The table below lists the minimum optical phonon frequency and bulk modulus of 14 crystals that contain scandium. All values were calculated with SevenNet-l3i5+D3(BJ) in SevenNet.

<table>
<tr><th>crystal</th><th>structure</th><th>min. optical phonon at Γ (cm⁻¹)</th><th>bulk modulus (GPa)</th></tr>
<tr><td>LaScTa2O8</td><td>P2</td><td>52.9</td><td>134.71</td></tr>
<tr><td>Sc5AlN6</td><td>P2/m</td><td>138.5</td><td>216.36</td></tr>
<tr><td>Sc4AlN5</td><td>I4/mmm</td><td>-141.5</td><td>219.74</td></tr>
<tr><td>ScAuO2</td><td>R-3m</td><td>101.4</td><td>138.05</td></tr>
<tr><td>Y2ScAlN4</td><td>P-42m</td><td>125.3</td><td>131.70</td></tr>
<tr><td>ScBe2N2Cl</td><td>P-6m2</td><td>81.0</td><td>174.67</td></tr>
<tr><td>Sc5GaN6</td><td>P2/m</td><td>85.1</td><td>210.24</td></tr>
<tr><td>Sc4AlN5</td><td>R-3m</td><td>120.3</td><td>212.31</td></tr>
<tr><td>YSc2In2N5</td><td>C2/m</td><td>119.4</td><td>181.48</td></tr>
<tr><td>Sc5InN6</td><td>P2/m</td><td>129.2</td><td>202.70</td></tr>
<tr><td>LaScFeBiO6</td><td>R3</td><td>90.1</td><td>72.58</td></tr>
<tr><td>ScAlCu2O4</td><td>P2/m</td><td>51.9</td><td>158.73</td></tr>
<tr><td>ScPdAs</td><td>half-Heusler</td><td>175.4</td><td>128.82</td></tr>
<tr><td>YSc2In2N5</td><td>R3m</td><td>82.0</td><td>185.13</td></tr>
</table>

Sorting the crystals by minimum optical phonon frequency does not bring any order into the bulk modulus. In this table, the two properties are not clearly related. The minimum optical phonon frequency spans a range from -141.5 cm⁻¹ for Sc4AlN5 (I4/mmm) up to 175.4 cm⁻¹ for ScPdAs. These are the lowest and highest values in the table.

Let us look at the signs in the table. A frequency with a minus sign is an imaginary frequency, and its presence means that this form of the structure is not stable.